Computed work function and density of states near the Fermi level of films with (10-10) faces

Calculated with r2SCAN+rVV10 in VASP 6.6.1, the work function and density of states near the Fermi level of 15 films with (10-10) faces are collected in the table below. The crystal structures had been relaxed with PBEsol before these calculations.

```
crystal            crystal structure                     film  work function (eV)  DOS within 0.2 eV of the Fermi level (states/eV per atom)
NiAs(10-10)                        –   9 Å, As at the surface                5.05                                                       0.66
YMgTl(10-10)                       –  13 Å, Tl at the surface                3.54                                                       0.57
La2Y(10-10)                        –   10 Å, Y at the surface                3.45                                                       1.77
LiLa2(10-10)                       –  10 Å, Li at the surface                3.29                                                       1.16
ZrTaNbP3(10-10)                    –  10 Å, Zr at the surface                3.56                                                       0.66
Y3Mg3AlTl2(10-10)                  –  13 Å, Al at the surface                3.42                                                       0.69
TaNb2C3(10-10)                 P-3m1                    5.4 Å                4.08                                                       0.32
Zr2HfN3(10-10)                 P-3m1                    5.5 Å                3.84                                                       0.42
Ni3BiAs2(10-10)                    –   9 Å, Bi at the surface                4.24                                                       0.68
Cr3Te2Se(10-10)                    –  10 Å, Se at the surface                4.68                                                       0.33
Pt2Si(10-10)                   P-62m                    5.6 Å                5.26                                                       0.36
La(10-10)                          –  10 Å, La at the surface                3.17                                                       1.75
LaZnNi(10-10)                  P-62m                    6.2 Å                2.74                                                       0.86
Tc(10-10)                        hcp                    7.1 Å                4.60                                                       1.04
Ge3C(10-10)                   P6_3mc                    9.3 Å                4.92                                                       0.30
```

The highest density of states near the Fermi level in the table belongs to La2Y(10-10) (1.77 states/eV per atom), the lowest to Ge3C(10-10) (0.30 states/eV per atom). Crystals with a larger work function mostly have a lower density of states near the Fermi level. Against the tendency, NiAs(10-10) has a larger work function than TaNb2C3(10-10) (5.05 eV against 4.08 eV) and still a density of states near the Fermi level that is higher, 0.66 states/eV per atom against 0.32 states/eV per atom. A further exception is Tc(10-10): its work function of 4.60 eV is larger than the 3.54 eV of YMgTl(10-10), yet its density of states near the Fermi level, 1.04 states/eV per atom, is higher than that of YMgTl(10-10) (0.57 states/eV per atom). A similar work function does not imply a similar density of states near the Fermi level: La2Y(10-10) and Y3Mg3AlTl2(10-10) have 3.45 eV and 3.42 eV, but 1.77 states/eV per atom and 0.69 states/eV per atom. The 4 crystals that contain lanthanum have a mean density of states near the Fermi level of 1.39 states/eV per atom, the others one of 0.55 states/eV per atom.